# Results for crystals that contain carbon: maximum atomic spin moment and elastic constant C44

Below are 9 crystals that contain carbon with their maximum atomic spin moment and elastic constant C44, each calculated with PBEsol using the unnamed code.

```
crystal    structure  max. spin moment of an atom (μB)  C44 (GPa)
NbVC2          P-6m2                              0.30      56.21
NbCrC2        P4/mmm                              1.56     145.63
Cr4C3N         Pm-3m                              1.27      94.65
Mn6AlCuC2     P4/mmm                              2.24      83.70
TiCrCN        P4/mmm                              1.12     155.59
Mn6AlNiC2     P4/mmm                              2.05      82.80
TaCrC2        P4/mmm                              1.75     151.89
Mn2FeP6C6      P-31m                              1.87      20.89
HfCrCN        P4/mmm                              1.98     131.90
```

At 155.59 GPa, the elastic constant C44 of TiCrCN is the highest in the table. The lowest elastic constant C44 belongs to Mn2FeP6C6, with 20.89 GPa. No clear pattern connects the elastic constants C44 in this table with the maximum atomic spin moments. Among the crystals that contain chromium, 5 in number, the elastic constant C44 averages 135.93 GPa. Among the rest it averages 60.90 GPa.